**Formation energy and volume per atom: values for crystals of space group I-4m2**

The following entries cover 10 crystals of space group I-4m2. Their formation energy and volume per atom are calculated values, obtained with vdW-DF-C09 in SIESTA. Mean atomic masses are derived from the formulae, not from the calculations.

```
crystal,formation energy (eV/atom),volume per atom (Å³),mean atomic mass (u)
NbInSi2O8,-2.597,10.74,32.7
VInSi2O8,-2.325,10.24,29.2
AlIn2AsP2,-0.291,24.91,65.6
PbBiSbTe4,-0.076,35.36,149.8
In2BAsP2,0.097,21.32,62.9
VWO4,-2.374,10.21,49.8
Zn2HgTe3,-0.185,31.29,119.0
TiWO4,-2.674,10.81,49.3
GeBiSbS4,-0.351,23.92,75.9
GeSb2Se4,-0.184,26.37,90.3
```

A higher mean atomic mass generally goes with a higher formation energy in this table, with some exceptions. One exception is Zn2HgTe3: its mean atomic mass of 119.0 u is higher than the 62.9 u of In2BAsP2, but its formation energy, −0.185 eV/atom, is lower than that of In2BAsP2, 0.097 eV/atom.

Another exception concerns TiWO4 and VInSi2O8. Of the two, TiWO4 has the higher mean atomic mass, 49.3 u as opposed to 29.2 u, whereas its formation energy is lower: −2.674 eV/atom for TiWO4 and −2.325 eV/atom for VInSi2O8. The 4 crystals that contain oxygen have a mean formation energy of −2.493 eV/atom, against −0.165 eV/atom for the others. In this table the highest formation energy belongs to In2BAsP2 (0.097 eV/atom) and the lowest to TiWO4 (−2.674 eV/atom).

It should be borne in mind that calculations of this sort cannot establish whether all of these crystals can be made. Some exist only on paper.